# Table of formation energy, lattice parameter c and mean nearest-neighbour distance for crystals with the rutile structure

This table collects our SevenNet-l3i5 results for the formation energy, lattice parameter c and mean nearest-neighbour distance of 18 crystals with the rutile structure. We run all calculations in SevenNet.

| crystal | formation energy (eV/atom) | c (Å) | mean nearest-neighbour distance (Å) |
|---|---|---|---|
| GeO2 | −1.61 | 2.908 | 1.90 |
| TiO2 | −3.02 | 2.970 | 1.96 |
| RuO2 | −0.99 | 3.139 | 1.96 |
| RhO2 | −0.76 | 3.131 | 1.98 |
| IrO2 | −0.78 | 3.190 | 1.98 |
| MgF2 | −3.57 | 3.088 | 2.01 |
| Ti2N | −1.38 | 3.036 | 2.08 |
| SnO2 | −1.64 | 3.243 | 2.09 |
| HfO2 | −3.53 | 3.227 | 2.10 |
| PdF2 | −1.13 | 3.371 | 2.11 |
| SbO2 | −1.20 | 3.376 | 2.15 |
| PbO2 | −0.83 | 3.476 | 2.19 |
| Hf2N | −1.28 | 3.253 | 2.24 |
| Zr2N | −1.25 | 3.313 | 2.28 |
| VS2 | −0.70 | 3.266 | 2.31 |
| ThO2 | −3.71 | 3.739 | 2.34 |
| TiS2 | −1.17 | 3.436 | 2.38 |
| SnF2 | −2.24 | 3.801 | 2.38 |

We find no clear link between lattice parameter c and formation energy here. Down one group, the formation energy follows no single direction: Ti2N −1.38 eV/atom, Zr2N −1.25 eV/atom, Hf2N −1.28 eV/atom. We find nearly the same lattice parameter c for HfO2 and Hf2N, 3.227 Å and 3.253 Å, while their values of formation energy, −3.53 eV/atom and −1.28 eV/atom, differ clearly.